**Crystals that contain titanium and their calculated density, volume per atom, band gap and formation energy**

The table lists the density, volume per atom, band gap and formation energy of 7 crystals that contain titanium, calculated with r2SCAN+D3(BJ)-ATM in the unnamed plane-wave code.

| crystal | density (g/cm³) | volume per atom (Å³) | band gap (eV) | formation energy (eV/atom) |
|---|---|---|---|---|
| TiSn2Se3S3 (P3m1) | 4.838 | 23.6 | 0.51 | -0.79 |
| TiNb2SnS8 (P3m1) | 4.123 | 20.4 | 0.00 | -1.14 |
| Ti4BrN4Cl3 (Fmm2) | 3.485 | 17.2 | 0.89 | -1.82 |
| HfTi2Ta2Si5 (R3m) | 7.604 | 17.0 | 0.00 | -0.34 |
| Sr2ZrTiO6 (I4/m) | 5.316 | 12.8 | 3.13 | -3.56 |
| SrCaTi2O6 (R3) | 4.240 | 12.5 | 4.08 | -3.40 |
| Li2TiF6 (P4_2/mnm) | 3.114 | 10.4 | 5.11 | -3.52 |

A higher formation energy is, for the most part, accompanied by a smaller band gap. The tendency does not hold for TiSn2Se3S3 and TiNb2SnS8. Although TiSn2Se3S3 has a higher formation energy (-0.79 eV/atom, against -1.14 eV/atom for TiNb2SnS8), its band gap of 0.51 eV is larger than the 0.00 eV of TiNb2SnS8.